# Distance to the site's neighbours, maximum atomic spin moment, density of states near the Fermi level and change in volume per atom of point defects in crystals that contain iron

The table below lists the distance to the site's neighbours, maximum atomic spin moment, density of states near the Fermi level and change in volume per atom of 9 point defects in crystals that contain iron, all calculated with PBEsol in Quantum ESPRESSO 7.5.

```
crystal    crystal structure                                            defect  mean distance to neighbours (Å)  max. spin moment of an atom (μB)  DOS within 0.4 eV of the Fermi level (states/eV per atom)  change in volume (%)
SrFeCO2               P4/mmm                                             25% N                             1.83                               2.0                                                      0.399                  -1.3
Fe3N                  P6_322                                             25% C                             1.89                               1.9                                                      0.855                   0.0
Fe5CuSe6               P-3m1                                           16.7% P                             2.35                               1.3                                                      0.855                  -4.1
FeNi3                 P4/mmm   25% Ga, +2.4% biaxial strain in the (001) plane                             2.51                               2.8                                                      0.812                   0.3
Fe3Co2Ni3              P-4m2                                          16.7% Zn                             2.51                               2.7                                                      0.861                   1.4
FeNi                  P4/mmm  25% Pt, +0.75% biaxial strain in the (001) plane                             2.53                               2.7                                                      0.754                   4.6
MnFe2Ni9              P4/mmm                                          11.1% Au                             2.59                               3.5                                                      0.714                   5.8
FeNiPt                  P3m1                                            25% Cu                             2.61                               2.7                                                      0.931                  -3.1
Ba2NbFeO6             P4/mmm                                            25% La                             2.83                               3.2                                                      0.252                  -0.8
```

Of all entries, MnFe2Ni9 with 11.1% Au has the largest maximum atomic spin moment at 3.5 μB, and Fe5CuSe6 with 16.7% P has the smallest maximum atomic spin moment at 1.3 μB. There is a general tendency for the maximum atomic spin moment to be larger in crystals whose distance to the site's neighbours is larger. Exceptions exist. Take Fe5CuSe6 with 16.7% P: its distance to the site's neighbours, 2.35 Å, is larger than that of SrFeCO2 with 25% N, 1.83 Å. Yet its maximum atomic spin moment, 1.3 μB, is smaller than that of SrFeCO2 with 25% N, 2.0 μB.